### Work function and density of states near the Fermi level of films that contain lead

The table lists the work function and density of states near the Fermi level of 7 films that contain lead, all calculated with LDA in VASP 6.6.1.

| crystal | crystal structure | film | work function (eV) | DOS within 0.2 eV of the Fermi level (states/eV per atom) |
|---|---|---|---|---|
| Si2Pb3C(100) | I-4m2 | 4.1 Å | 4.7 | 0.16 |
| TlPb(11-20) | R-3m | 10.3 Å | 4.0 | 0.41 |
| Tl3SnPb2(11-20) | – | 10 Å, Sn at the surface | 4.2 | 0.44 |
| Cu3Pt3Sn4Pb2(10-10) | – | 11 Å, Pb at the surface | 4.2 | 0.47 |
| AgAuSnPb(10-10) | – | 7 Å, Pb at the surface | 4.1 | 0.60 |
| CoAuPb4(100) | I422 | 13.8 Å | 4.0 | 0.68 |
| AlCo2Pb2(10-10) | P-3m1 | 3.5 Å | 4.6 | 1.36 |

The density of states near the Fermi level is highest for AlCo2Pb2(10-10) at 1.36 states/eV per atom and lowest for Si2Pb3C(100) at 0.16 states/eV per atom. Knowing the density of states near the Fermi level of a crystal here says little about its work function.